Crystals of four elements: calculated mean nearest-neighbour distance, band gap and elastic constant C44

The table below lists the mean nearest-neighbour distance, band gap and elastic constant C44 of 13 crystals of four elements, all calculated with r2SCAN+D3(BJ)-ATM in the unnamed code.

```json
[
  {"crystal": "KLaHf2O6", "structure": "P4/mmm", "mean nearest-neighbour distance (Å)": 2.2062, "band gap (eV)": 4.05, "C44 (GPa)": 80},
  {"crystal": "La2YAl3O9", "structure": "P-3m1", "mean nearest-neighbour distance (Å)": 2.0219, "band gap (eV)": 3.78, "C44 (GPa)": 130},
  {"crystal": "LaTaGe2O8", "structure": "I-4m2", "mean nearest-neighbour distance (Å)": 1.8357, "band gap (eV)": 3.59, "C44 (GPa)": 57},
  {"crystal": "LaTaSi2O8", "structure": "I-4m2", "mean nearest-neighbour distance (Å)": 1.7365, "band gap (eV)": 3.44, "C44 (GPa)": 63},
  {"crystal": "MgCdSeS", "structure": "P3m1", "mean nearest-neighbour distance (Å)": 2.5220, "band gap (eV)": 2.01, "C44 (GPa)": 15},
  {"crystal": "AlBPN", "structure": "P3m1", "mean nearest-neighbour distance (Å)": 1.7678, "band gap (eV)": 1.57, "C44 (GPa)": 89},
  {"crystal": "KBa4P3O", "structure": "I4/mcm", "mean nearest-neighbour distance (Å)": 2.6618, "band gap (eV)": 1.56, "C44 (GPa)": 20},
  {"crystal": "KBa4Sb3O", "structure": "I4/mcm", "mean nearest-neighbour distance (Å)": 2.8584, "band gap (eV)": 1.32, "C44 (GPa)": 20},
  {"crystal": "Ba2AlSbO6", "structure": "P4/mmm", "mean nearest-neighbour distance (Å)": 2.1238, "band gap (eV)": 1.06, "C44 (GPa)": 135},
  {"crystal": "Al2InSbP2", "structure": "P3m1", "mean nearest-neighbour distance (Å)": 2.4263, "band gap (eV)": 1.03, "C44 (GPa)": 32},
  {"crystal": "WMoSe2S2", "structure": "P-6m2", "mean nearest-neighbour distance (Å)": 2.4662, "band gap (eV)": 0.91, "C44 (GPa)": 14},
  {"crystal": "GaBPN", "structure": "P3m1", "mean nearest-neighbour distance (Å)": 1.7745, "band gap (eV)": 0.76, "C44 (GPa)": 94},
  {"crystal": "Ga3InTe2Se2", "structure": "P3m1", "mean nearest-neighbour distance (Å)": 2.5597, "band gap (eV)": 0.60, "C44 (GPa)": 8}
]
```

The elastic constant C44 tends to run against the mean nearest-neighbour distance, being lower for most crystals whose mean nearest-neighbour distance is larger. Ba2AlSbO6 and LaTaSi2O8 run against this tendency. Although the mean nearest-neighbour distance of Ba2AlSbO6 is larger, 2.1238 Å as against 1.7365 Å, its elastic constant C44 (135 GPa) is higher than that of LaTaSi2O8 (63 GPa).